The transverse speed of sound, shear modulus and longitudinal speed of sound of 15 crystals that contain nickel are given in the table below. None of these values is measured: each was calculated with MACE-MPA-0 in MACE 0.3.16.

```
crystal         structure  transverse speed of sound (km/s)  shear modulus (GPa)  longitudinal speed of sound (km/s)
NiAu2Pt              P2/m                             1.579                 42.5                               3.663
HfNiSi       half-Heusler                             2.883                 76.4                               5.364
Ni5Cu                  Cm                             2.934                 76.9                               5.626
CoNiPtSi6            I4mm                             2.428                 36.9                               5.784
ZrNi4Cu             F-43m                             3.127                 81.9                               5.893
Ni7Pd                P2/m                             3.118                 90.3                               5.944
Ti2TaCo8Ni           Pmm2                             3.237                 98.5                               5.994
Co3NiRh              Imm2                             3.319                105.1                               6.036
AlCoNi               P3m1                             3.203                 68.9                               6.088
Al2NiCuRu2           P4mm                             3.315                 89.1                               6.116
Co3Ni              P4/mmm                             3.491                109.0                               6.326
Co3Ni              I4/mmm                             3.593                115.2                               6.435
NiRuSi2              P2_1                             3.403                 85.3                               6.517
VCo2NiSi2          P2_1/m                             3.266                 72.8                               6.544
Fe2Co6NiSi3        I4/mmm                             3.070                 72.4                               6.550
```

Broadly speaking, the transverse speed of sound and the shear modulus rise together, though there are some exceptions. AlCoNi goes against this. Its transverse speed of sound is higher than that of Ni5Cu (3.203 km/s against 2.934 km/s), yet its shear modulus is lower (68.9 GPa against 76.9 GPa). Another case that does not fit is VCo2NiSi2 against Ni7Pd. Although VCo2NiSi2 has the higher transverse speed of sound, at 3.266 km/s rather than 3.118 km/s, its shear modulus of 72.8 GPa is lower than the 90.3 GPa calculated for Ni7Pd. The transverse speed of sound ranges from 1.579 km/s for NiAu2Pt up to 3.593 km/s for Co3Ni (I4/mmm). Co3NiRh and VCo2NiSi2 have almost the same transverse speed of sound (3.319 km/s and 3.266 km/s), but their shear modulus differs clearly, at 105.1 GPa and 72.8 GPa.